Overview of lead-doped crystals with calculated maximum gap near the Fermi level and substitution energy

The values in this table come from LDA calculations in the unnamed plane-wave code and cover the maximum gap near the Fermi level and substitution energy of 7 lead-doped crystals.

\begin{tabular}{lrrrr}
\hline
crystal & crystal structure & defect & max. gap near the Fermi level (eV) & substitution energy (eV) \\
\hline
LaYAl2O6 & R32 & Pb-doped, cell of 40 atoms & 2.2 & 9.339 \\
BaTiO3 & Amm2 & Pb-doped, cell of 40 atoms & 2.1 & 4.461 \\
ScAlGaInO6 & R3 & Pb-doped, cell of 40 atoms & 1.5 & 7.611 \\
Ti2NbVO8 & Cm & Pb-doped, cell of 36 atoms & 1.1 & 5.814 \\
Al2GaInTeSe3 & – & Pb-doped, sheet, cell of 32 atoms & 1.0 & 1.855 \\
Sc2InN3 & P-3m1 & Pb-doped, +3\% biaxial strain in the (0001) plane, cell of 24 atoms & 0.5 & 2.405 \\
Ga2InN3 & P3m1 & Pb-doped, cell of 36 atoms & 0.4 & 2.223 \\
\hline
\end{tabular}

Where the substitution energy is higher, the maximum gap near the Fermi level is mostly larger too. Counter to this tendency, the maximum gap near the Fermi level of Pb-doped ScAlGaInO6 (1.5 eV) is smaller than that of Pb-doped BaTiO3 (2.1 eV), even though the substitution energy of Pb-doped ScAlGaInO6 is higher (7.611 eV vs 4.461 eV). The 4 crystals that contain oxygen have a mean substitution energy of 6.806 eV, the others a mean of 2.161 eV. Of all entries, Pb-doped LaYAl2O6 reaches the highest substitution energy (9.339 eV), while Pb-doped Al2GaInTeSe3 shows the lowest (1.855 eV).

Defect energies here are for neutral defects, with the pure elements as the reference for added or removed atoms.